The electron affinity, band gap and ionisation energy below were calculated for 10 films with (100) faces that contain oxygen with HSE06, using VASP 6.6.1. The structures were relaxed beforehand with PBE, a different method.

```json
[
  {"crystal": "WO3(100)", "crystal structure": "P4/ncc", "film": "13.4 Å", "electron affinity (eV)": 7.558, "band gap (eV)": 2.15, "ionisation energy (eV)": 9.7},
  {"crystal": "GeSnO4(100)", "crystal structure": "P-42_1m", "film": "7.0 Å", "electron affinity (eV)": 6.053, "band gap (eV)": 3.13, "ionisation energy (eV)": 9.2},
  {"crystal": "SiO2(100)", "crystal structure": "P4_12_12", "film": "12.7 Å", "electron affinity (eV)": 4.510, "band gap (eV)": 3.84, "ionisation energy (eV)": 8.4},
  {"crystal": "Ga2O3(100)", "crystal structure": "–", "film": "12 Å, Ga at the surface", "electron affinity (eV)": 4.477, "band gap (eV)": 3.78, "ionisation energy (eV)": 8.3},
  {"crystal": "ZrTiO4(100)", "crystal structure": "P2_1", "film": "9.9 Å", "electron affinity (eV)": 4.199, "band gap (eV)": 4.05, "ionisation energy (eV)": 8.3},
  {"crystal": "TiSnO4(100)", "crystal structure": "I-4m2", "film": "7.8 Å", "electron affinity (eV)": 4.055, "band gap (eV)": 4.16, "ionisation energy (eV)": 8.2},
  {"crystal": "TiO2(100)", "crystal structure": "C2/m", "film": "5.9 Å", "electron affinity (eV)": 4.033, "band gap (eV)": 4.90, "ionisation energy (eV)": 8.9},
  {"crystal": "Zr2Ti2SeO7(100)", "crystal structure": "–", "film": "8 Å, Se at the surface", "electron affinity (eV)": 3.961, "band gap (eV)": 3.83, "ionisation energy (eV)": 7.8},
  {"crystal": "TaNbO5(100)", "crystal structure": "Pmn2_1", "film": "9.6 Å", "electron affinity (eV)": 3.783, "band gap (eV)": 3.51, "ionisation energy (eV)": 7.3},
  {"crystal": "HfTiO4(100)", "crystal structure": "I-4m2", "film": "7.8 Å", "electron affinity (eV)": 3.331, "band gap (eV)": 4.59, "ionisation energy (eV)": 7.9}
]
```

A larger electron affinity tends to go with a higher ionisation energy. Compare Ga2O3(100) and TiO2(100): the electron affinity of Ga2O3(100) is larger (4.477 eV against 4.033 eV), but its ionisation energy is lower (8.3 eV against 8.9 eV). The highest ionisation energy belongs to WO3(100) at 9.7 eV, the lowest ionisation energy to TaNbO5(100) at 7.3 eV.